## Crystals of three elements: effective hole mass, minimum direct gap and effective electron mass

The following table gives calculated values of effective hole mass, minimum direct gap and effective electron mass for 9 crystals of three elements. All calculations used LDA and were run in VASP 6.6.1. The geometries used here come from an earlier relaxation with rVV10.

```
crystal	structure	hole mass (mₑ)	minimum direct gap (eV)	electron mass (mₑ)
Sn3Se2S4	P-3m1	0.7	0.775	0.32
SrSnO2	Cmc2_1	0.4	0.892	0.33
In2SiS3	P-1	0.5	1.683	0.41
GeSnO2	Cmc2_1	1.1	2.048	0.43
Ge2BrN	Pmn2_1	0.4	1.011	0.47
MgGeO2	P4/nmm	1.1	2.110	0.48
ZnGeO2	P4/nmm	0.9	2.031	0.50
Sc2TeSe2	R-3m	0.3	1.282	0.74
WMo3O12	Pm	1.7	2.285	0.93
```

As a rule, though not without exception, a crystal with a larger minimum direct gap also has a larger effective hole mass. Compare Sc2TeSe2 and Sn3Se2S4: the minimum direct gap is 1.282 eV for Sc2TeSe2 and 0.775 eV for Sn3Se2S4, so Sc2TeSe2 has the larger minimum direct gap. Its effective hole mass, however, is smaller: 0.3 mₑ against 0.7 mₑ.

Reading down the minimum direct gap column, the largest value is that of WMo3O12, 2.285 eV, and the smallest value is that of Sn3Se2S4, 0.775 eV. The 5 crystals that contain oxygen have a mean minimum direct gap of 1.873 eV. The others have a mean of 1.188 eV.